The effective hole mass, density and formation energy of 12 crystals that contain selenium follow, all computed in VASP 6.6.1 with PBE.

| crystal | structure | hole mass (mₑ) | density (g/cm³) | formation energy (eV/atom) |
|---|---|---|---|---|
| K5NaSe3 | P-62m | 1.580 | 2.23 | -0.93 |
| Na4SeS | Amm2 | 0.472 | 2.54 | -0.97 |
| MgH2SeO5 | C2/c | 3.140 | 3.04 | -1.32 |
| ZrSnSe2S2 | P222_1 | 1.524 | 3.54 | -0.72 |
| Mg2Zn2TeSeS2 | Pm | 0.468 | 3.76 | -0.92 |
| MgZn3Se4 | P3m1 | 0.290 | 4.55 | -0.83 |
| Ga2Se3 | Cc | 0.322 | 4.78 | -0.58 |
| ScGaSb2Te5Se | Pm | 0.442 | 5.20 | -0.44 |
| ZnCd3Se4 | Pmm2 | 0.158 | 5.30 | -0.63 |
| Cd3Pb3Te4Se2 | P3m1 | 0.382 | 5.70 | -0.37 |
| MgPb2Se2S | P-3m1 | 0.193 | 6.70 | -0.76 |
| Hg2Pb2Se3S | Pm | 0.623 | 7.46 | -0.32 |

- Sorting by density roughly sorts by formation energy too: the higher the density, the higher the formation energy, on the whole.
- Exceptions exist, among them MgPb2Se2S and Ga2Se3. The density of MgPb2Se2S is higher (6.70 g/cm³ versus 4.78 g/cm³), while its formation energy is lower (-0.76 eV/atom versus -0.58 eV/atom).
- A further exception involves MgH2SeO5 and K5NaSe3. Of the two, MgH2SeO5 has the higher density (3.04 g/cm³ versus 2.23 g/cm³) and yet the lower formation energy (-1.32 eV/atom versus -0.93 eV/atom).